The table below lists the work function and density of states near the Fermi level of 11 films with (100) faces, all calculated with PBEsol in GPAW. The atomic positions and cell shapes were optimized in advance with another method, r2SCAN.

```
crystal,crystal structure,film,work function (eV),DOS within 0.2 eV of the Fermi level (states/eV per atom)
KHg2(100),Imma,7.6 Å,3.05,0.41
Zr3Si(100),P4_2/n,10.9 Å,3.55,1.14
InSnBi(100),I4mm,3.6 Å,3.90,0.60
Zr2WSi2(100),P4/mbm,6.7 Å,3.94,0.99
CaPd2Ge2(100),I4/mmm,6.4 Å,3.99,0.54
RuSn2(100),I4/mcm,6.4 Å,4.00,0.41
WMoC(100),Pca2_1,6.0 Å,4.37,0.68
Pt2SiGe(100),Pmn2_1,7.3 Å,4.87,0.43
PtGe(100),Pnma,11.5 Å,4.91,0.34
Cd2TeSe(100),P4/nmm,6.3 Å,4.93,0.38
RuB2(100),Pmmn,5.7 Å,5.16,0.36
```

Of all the entries, KHg2(100) shows the smallest work function and RuB2(100) the largest, with values of 3.05 eV and 5.16 eV respectively. The density of states near the Fermi level and the work function tend to move in opposite directions: most crystals with a higher density of states near the Fermi level have a smaller work function. Not every pair follows this rule. With 0.68 states/eV per atom against 0.41 states/eV per atom, WMoC(100) has a higher density of states near the Fermi level than KHg2(100), but its work function is larger: 4.37 eV compared with 3.05 eV.